**Calculated bulk modulus, shear modulus, mean nearest-neighbour distance and minimum optical phonon frequency of crystals that contain oxygen**

Below are the bulk modulus, shear modulus, mean nearest-neighbour distance and minimum optical phonon frequency of 9 crystals that contain oxygen. All values were calculated with SevenNet-l3i5, using SevenNet 0.13.0.

| crystal | structure | bulk modulus (GPa) | shear modulus (GPa) | mean nearest-neighbour distance (Å) | min. optical phonon at Γ (cm⁻¹) |
|---|---|---|---|---|---|
| SrHfTiPbO6 | Pmm2 | 121.52 | 51 | 2.0811 | 28 |
| Hf2SiGeO8 | I-4 | 225.43 | 90 | 1.7980 | 131 |
| ZnGa4CdO8 | F-43m | 163.52 | 57 | 2.0308 | 113 |
| ZrHf2NbO8 | Amm2 | 167.26 | 44 | 2.0593 | 63 |
| Sr4ZrO6 | R-3c | 85.12 | 44 | 2.3000 | 67 |
| GaSbO4 | P3_121 | 21.64 | 12 | 1.8615 | 25 |
| BiSbO4 | Cmmm | 139.44 | 58 | 2.0697 | 91 |
| Sr3NbAlO7 | I4mm | 108.36 | 58 | 2.0950 | 72 |
| MgHfZn3O6 | R3m | 134.78 | 48 | 2.0232 | 56 |

A higher minimum optical phonon frequency generally goes with a higher shear modulus. Sr4ZrO6 and SrHfTiPbO6 run against this tendency. Sr4ZrO6 has the higher minimum optical phonon frequency, 67 cm⁻¹ against 28 cm⁻¹, but its shear modulus, 44 GPa, is lower than the 51 GPa of SrHfTiPbO6. The minimum optical phonon frequency ranges from 25 cm⁻¹ for GaSbO4 to 131 cm⁻¹ for Hf2SiGeO8.